**Computed band gap and elastic constant C13 across crystals of four elements**

The table lists the band gap and elastic constant C13 of 10 crystals of four elements, calculated with N12 in VASP 6.6.1.

```
crystal             band gap (eV)  C13 (GPa)
LiIn3P2Te2 (P-4m2)          0.846         30
AlCd2AgSe4 (I-42m)          0.885         45
Mg2InAgSe4 (I-42m)          1.282         41
AlAgSiS4 (I-4)              3.246         38
Mg2ZnCdO4 (R-3m)            2.049         97
BaSrTi2O6 (R3m)             2.240         46
Ca2InAgSe4 (I-42m)          1.405         35
Rb2KNb3O9 (P3m1)            2.685         38
In3AuP2Te2 (P-4m2)          0.000         47
LiAlCd2Se4 (I-42m)          1.722         37
```

Mg2ZnCdO4 has the highest elastic constant C13, 97 GPa, while LiIn3P2Te2 has the lowest, 30 GPa. Across the table, the band gap says little about the elastic constant C13. A mean elastic constant C13 of 60 GPa holds for the 3 crystals that contain oxygen. The remaining ones average 39 GPa.